Here we look at 15 crystals of three elements. For each one, the mean nearest-neighbour distance, estimated Vickers hardness and formation energy were computed with PET-OMAD-S+D3(BJ), using UPET, and the results are collected in the table.

| crystal | structure | mean nearest-neighbour distance (Å) | estimated Vickers hardness (GPa) | formation energy (eV/atom) |
|---|---|---|---|---|
| GaIn2Sb3 | Imm2 | 2.675 | 3 | -0.0092 |
| GaAlSb2 | I-42d | 2.621 | 4 | -0.0456 |
| Ga2SbAs | P-4m2 | 2.492 | 5 | -0.1451 |
| Ga2In3As5 | Imm2 | 2.486 | 4 | -0.1716 |
| Al3In2As5 | Imm2 | 2.466 | 5 | -0.2607 |
| Al4As3P | Amm2 | 2.394 | 6 | -0.3923 |
| Al5As2P3 | Imm2 | 2.364 | 6 | -0.4475 |
| Al4AsP3 | P-43m | 2.364 | 6 | -0.4697 |
| Al3AsP2 | Imm2 | 2.360 | 6 | -0.4592 |
| Al5AsP4 | I-4 | 2.356 | 6 | -0.4805 |
| Ge5SnC6 | P31m | 1.978 | 20 | 0.4170 |
| Ga5In3N8 | P3m1 | 1.977 | 11 | -0.3843 |
| Ga6InN7 | R3m | 1.943 | 13 | -0.5546 |
| Si4SnC5 | R3m | 1.894 | 22 | 0.0013 |
| Si7SnC8 | R3m | 1.885 | 23 | -0.1113 |

In this table, mean nearest-neighbour distance and estimated Vickers hardness tend to pull against each other, with a larger mean nearest-neighbour distance in most cases pairing with a lower estimated Vickers hardness. Ga2SbAs and Ga2In3As5 run against this tendency. Ga2SbAs has the larger mean nearest-neighbour distance of the two (2.492 Å and 2.486 Å), while its estimated Vickers hardness is higher (5 GPa and 4 GPa). Start by finding the ends of the range. Si7SnC8 has the highest estimated Vickers hardness in the table, 23 GPa, and GaIn2Sb3 has the lowest estimated Vickers hardness, 3 GPa.